**Computed electron affinity, ionisation energy and band gap for films that contain oxygen**

The electron affinity, ionisation energy and band gap of 10 films that contain oxygen were computed with r2SCAN. VASP was used for all runs, and the table shows the results. The crystal structures were relaxed beforehand with another method, PBE.

```
crystal,crystal structure,film,electron affinity (eV),ionisation energy (eV),band gap (eV)
BaAgO2(001),–,"9 Å, Ba at the surface",3.344,4.31,0.96
BaCeO2F2(11-20),R3m,4.1 Å,2.998,5.37,2.37
Ti2SO3(100),–,"9 Å, S at the surface",6.209,6.52,0.31
NaNO2(010),Imm2,5.5 Å,3.708,6.70,2.99
YNbO4(100),P2_1,10.4 Å,3.884,7.11,3.22
HfO2(100),Pca2_1,7.9 Å,2.889,7.41,4.52
PbSb2O6(11-20),P-31m,8.1 Å,4.872,7.52,2.65
ScAlO3(100),C2/m,10.6 Å,4.344,7.68,3.33
ScNbO4(001),I4_1/a,8.0 Å,4.268,7.91,3.64
SiO2(100),–,"13 Å, O at the surface",3.664,9.02,5.36
```

The largest band gap belongs to SiO2(100), at 5.36 eV. The smallest belongs to Ti2SO3(100), at 0.31 eV. Crystals with a larger band gap mostly have a higher ionisation energy as well. YNbO4(100) and PbSb2O6(11-20) go against this. YNbO4(100) has a larger band gap (3.22 eV against 2.65 eV), yet its ionisation energy is lower (7.11 eV against 7.52 eV). HfO2(100) and ScAlO3(100) form one more exception. The band gap is larger for HfO2(100) (4.52 eV) than for ScAlO3(100) (3.33 eV). The ionisation energy, however, is lower for HfO2(100). It is 7.41 eV, compared with 7.68 eV for ScAlO3(100).